Computed volume per atom and density for crystals of space group Immm

For 10 crystals of space group Immm, I ran LDA calculations in VASP 6.6.1 and collected the volume per atom and density in the table below. The mean atomic mass follows from the formula alone and was not computed.

| crystal | mean atomic mass (u) | volume per atom (Å³) | density (g/cm³) |
|---|---|---|---|
| Zr2HfSe6 | 93 | 22.008 | 7.00 |
| HfGa6Fe6 | 72 | 12.690 | 9.38 |
| Ru2MoB4 | 49 | 9.011 | 8.99 |
| Zr2HfTiO8 | 45 | 11.792 | 6.30 |
| SiSn3O8 | 43 | 10.829 | 6.55 |
| Ti2NbWO8 | 42 | 10.753 | 6.44 |
| Mg4HgO5 | 38 | 10.181 | 6.16 |
| Co2MoB4 | 37 | 7.899 | 7.72 |
| Mg4CdO5 | 29 | 9.862 | 4.88 |
| Mg4ZnO5 | 24 | 9.097 | 4.43 |

There is a tendency for the volume per atom to be larger where the mean atomic mass is higher. The trend breaks for Ru2MoB4 and Ti2NbWO8. Although Ru2MoB4 has the higher mean atomic mass of the two (49 u and 42 u), its volume per atom is smaller, at 9.011 Å³ against 10.753 Å³. Co2MoB4 and Mg4ZnO5 are another exception: Co2MoB4 has the higher mean atomic mass (37 u against 24 u), yet its volume per atom is smaller, at 7.899 Å³ compared with 9.097 Å³ for Mg4ZnO5. The 3 crystals that contain hafnium have a mean volume per atom of 15.497 Å³, against 9.662 Å³ for the rest.